Calculated values of formation energy and Poisson's ratio: crystals of space group Pm that contain sulfur

For each of the 8 crystals of space group Pm that contain sulfur below, the formation energy and Poisson's ratio were calculated with MACE-MPA-0, using MACE 0.3.16.

| crystal | formation energy (eV/atom) | Poisson's ratio |
|---|---|---|
| MgCdHg2Te3S | -0.45 | 0.33 |
| Cd8Te3Se2S3 | -0.56 | 0.35 |
| Zn4TeSe2S | -0.65 | 0.31 |
| Mg5ZnTeSe3S2 | -1.12 | 0.34 |
| Mg8Te3Se2S3 | -1.15 | 0.34 |
| Cs2Y2S3O | -2.02 | 0.26 |
| Rb2Y2S3O | -2.05 | 0.25 |
| K2Y2S3O | -2.09 | 0.24 |

Cd8Te3Se2S3 has the highest Poisson's ratio in the table, at 0.35, while K2Y2S3O has the lowest, at 0.24. As a rule, though not always, a higher formation energy comes with a higher Poisson's ratio. Zn4TeSe2S and Mg8Te3Se2S3 run against this trend. The formation energy of Zn4TeSe2S is higher (-0.65 eV/atom versus -1.15 eV/atom), while its Poisson's ratio is lower (0.31 versus 0.34).

Some of the crystals here exist only on paper, and calculations of this sort cannot show which of them can be made.